### Calculated lattice parameter b and lattice parameter a of crystals of space group Cmmm that contain sulfur

The lattice parameter b and lattice parameter a given below for 11 crystals of space group Cmmm that contain sulfur were obtained from LDA calculations performed with SIESTA 5.4.2.

| crystal | b (Å) | a (Å) |
|---|---|---|
| GeSnS2O2 | 8.309 | 6.5114 |
| Zr3HfS4O4 | 8.692 | 6.7073 |
| HfW3S4O4 | 8.446 | 6.8428 |
| VGaS4 | 8.204 | 7.8059 |
| NbCrS4 | 8.091 | 7.9835 |
| HfNb3S4O4 | 8.512 | 6.6584 |
| NbSO | 8.510 | 6.6720 |
| NbVS4 | 8.228 | 8.1696 |
| TaSO | 8.447 | 6.6441 |
| SnPb3S4 | 11.689 | 8.2680 |
| Hf3TiS8 | 12.264 | 7.7893 |

The data do not reveal any clear connection between the lattice parameter a and the lattice parameter b. The 6 crystals that contain oxygen have a mean lattice parameter a of 6.6727 Å, compared with 8.0033 Å for the remainder.